# Formation energy and volume per atom of crystals that contain antimony from calculation

This table gives the formation energy and volume per atom of 14 crystals that contain antimony. Every value was computed with LDA using GPAW 26.7.0.

```
crystal,structure,formation energy (eV/atom),volume per atom (Å³)
LuNiSb,half-Heusler,-0.9477,18.95
SrCaMg4Sb4,C2/m,-0.7787,27.69
Mg6SbAs3,Cm,-0.5601,21.51
TiFeSb,half-Heusler,-0.4889,16.24
Sb2Te2Se,R-3m,-0.1791,28.70
BiSbTe3,R3m,-0.1595,31.46
InAlSb2,Ima2,-0.1174,30.63
GaSb,R-3m,-0.0612,27.88
AlSbAsP,P3m1,-0.0500,25.88
Al2BiSb,P-4m2,-0.0465,29.64
Al2In4B2Sb3As5,Pm,0.0227,24.00
GaSb,NiAs type,0.0363,22.63
Al5BSb6,P3m1,0.0438,26.54
GaBSbN,P-6m2,0.5539,17.64
```

Sorted by formation energy, the crystals fall in no recognizable order of volume per atom.

These calculations leave open whether each crystal can be made. Some are known only on paper.